**Point defects in crystals that contain sulfur: maximum shift of a host atom and defect formation energy**

Below are 14 point defects in crystals that contain sulfur. The maximum shift of a host atom and defect formation energy shown for them are rev-vdW-DF2 results from VASP.

| crystal | crystal structure | defect | max. shift of a host atom (Å) | defect formation energy (eV) |
|---|---|---|---|---|
| ZrWSeS3 | P3m1 | S-on-Se antisite, cell of 24 atoms | 0.226 | -0.66 |
| W2Te2SeS | P3m1 | S-on-Se antisite, cell of 24 atoms | 0.032 | -0.52 |
| PtSeS | P3m1 | S-on-Se antisite (site 2 of 3), cell of 36 atoms | 0.087 | -0.18 |
| SnSeS | P3m1 | Se-on-S antisite (site 3 of 4), cell of 36 atoms | 0.047 | 0.22 |
| Ga2NiS4 | C2/m | Ga interstitial, cell of 29 atoms | 1.915 | 0.59 |
| SbS | P-3m1 | Sb-on-S antisite (site 3 of 3), cell of 36 atoms | 0.202 | 0.98 |
| NbS2 | P6_3/mmc | N interstitial, cell of 25 atoms | 0.750 | 1.14 |
| NiPS3 | C2/m | S vacancy (site 1 of 2), cell of 29 atoms | 0.327 | 1.18 |
| TaNbSeS3 | P3m1 | C interstitial, cell of 25 atoms | 0.201 | 3.08 |
| Mo4TeSe4S3 | P3m1 | S vacancy (site 1 of 3), cell of 35 atoms | 0.142 | 3.43 |
| WMo3SeS7 | Cm | S vacancy (site 6 of 7), cell of 23 atoms | 0.042 | 3.43 |
| PtSnSe3S | P3m1 | Sn vacancy, cell of 23 atoms | 0.193 | 3.67 |
| ZnIn2S4 | P6_3mc | In vacancy (4-fold site), cell of 41 atoms | 0.406 | 3.81 |
| WMoSe3S | P3m1 | S-on-W antisite, cell of 24 atoms | 0.227 | 4.45 |

The maximum shift of a host atom and the defect formation energy do not track each other here. Knowing one tells you little about the other. Now split the table. 9 crystals contain selenium. Their mean maximum shift of a host atom is 0.133 Å. The others average 0.720 Å. These are neutral defects. Their energies count atoms as exchanged with the pure elements.